# Crystals that contain tin: maximum zone-centre phonon frequency without LO shift and mean nearest-neighbour distance

For 9 crystals that contain tin, the maximum zone-centre phonon frequency without LO shift and mean nearest-neighbour distance were calculated with CHGNet 0.3.0+D3(BJ) using the chgnet package, and the results are given below.

\begin{tabular}{lrrr}
\hline
crystal & structure & max. phonon at Γ, no LO shift (cm⁻¹) & mean nearest-neighbour distance (Å) \\
\hline
ScAuSn & half-Heusler & 128.01 & 2.78 \\
SnSe2 & CdI2 type & 167.35 & 2.73 \\
Ca3SnO & Pm-3m & 189.76 & 2.60 \\
SnS2 & CdI2 type & 270.55 & 2.58 \\
Ba2SnO4 & I4/mmm & 534.26 & 2.24 \\
CdSnO2 & P4mm & 342.52 & 2.21 \\
Cd2SnO4 & Pbam & 545.14 & 2.15 \\
SnO2 & rutile & 638.91 & 2.08 \\
HfSnO4 & Cmmm & 709.05 & 2.08 \\
\hline
\end{tabular}

The highest maximum zone-centre phonon frequency without LO shift was found for HfSnO4, at 709.05 cm⁻¹. The lowest maximum zone-centre phonon frequency without LO shift belonged to ScAuSn, at 128.01 cm⁻¹. As a tendency, the maximum zone-centre phonon frequency without LO shift was lower for crystals with a larger mean nearest-neighbour distance. One exception was Ba2SnO4: its mean nearest-neighbour distance was larger than that of CdSnO2 (2.24 Å against 2.21 Å), yet its maximum zone-centre phonon frequency without LO shift was higher (534.26 cm⁻¹ against 342.52 cm⁻¹).